## The change in volume per atom and distance to the site's neighbours of point defects in crystals that contain germanium

The table below lists the change in volume per atom and distance to the site's neighbours of 18 point defects in crystals that contain germanium, all calculated at the GFN1-xTB level with tblite 0.8.0.

| crystal | crystal structure | defect | change in volume (%) | mean distance to neighbours (Å) |
|---|---|---|---|---|
| Si2Ge3Sn | Imm2 | C-doped, +2.4% biaxial strain in the (001) plane, cell of 30 atoms | −3.375 | 2.12 |
| Ge3Sn | Pmn2_1 | 4.17% B | −3.238 | 2.19 |
| Si2Ge5Sn | P3m1 | B-doped, cell of 32 atoms | −2.896 | 2.20 |
| Si7Ge8Sn | Cm | B-doped, cell of 32 atoms | −2.830 | 2.20 |
| SiGe3Sn2 | P3m1 | P-doped, cell of 24 atoms | −0.801 | 2.53 |
| Si5Ge4Sn3 | P3m1 | 11.1% Ga | −0.758 | 2.50 |
| SiGe11 | Cm | As-doped, cell of 24 atoms | −0.296 | 2.57 |
| Si7Ge9 | P3m1 | P-doped, cell of 48 atoms | −0.260 | 2.48 |
| Si5GeSn2 | R3m | As-doped, cell of 48 atoms | 0.015 | 2.57 |
| Ge5Sn | I-4m2 | Sb-doped, cell of 30 atoms | 0.169 | 2.65 |
| Si2Ge2Sn | R3m | 8.33% Ga | 0.302 | 2.54 |
| Ge3C | P-3m1 | As-doped, cell of 32 atoms | 0.329 | 2.44 |
| GeC | R3m | In-doped, cell of 30 atoms | 0.933 | 2.21 |
| Si5Ge8Sn3 | Pmm2 | Sb-doped, cell of 32 atoms | 1.362 | 2.65 |
| Si3Ge5Sn2 | Imm2 | Sb-doped, cell of 30 atoms | 1.450 | 2.63 |
| Si3GeSn2 | P3m1 | 25% Bi | 1.927 | 2.76 |
| Si5Ge4Sn | Imm2 | 20% Ga | 3.965 | 2.57 |
| Ge11Sn5 | P3m1 | 20% Bi | 4.245 | 3.02 |

At 4.245 %, the change in volume per atom of Ge11Sn5 with 20% Bi is the largest in the table, whereas that of C-doped Si2Ge3Sn, at −3.375 %, is the smallest. Taken as a whole, the table shows the distance to the site's neighbours increasing with the change in volume per atom, albeit not in every case. Compare In-doped GeC with As-doped SiGe11. With 0.933 % against −0.296 %, In-doped GeC has a larger change in volume per atom, yet its distance to the site's neighbours of 2.21 Å is smaller than the 2.57 Å of As-doped SiGe11.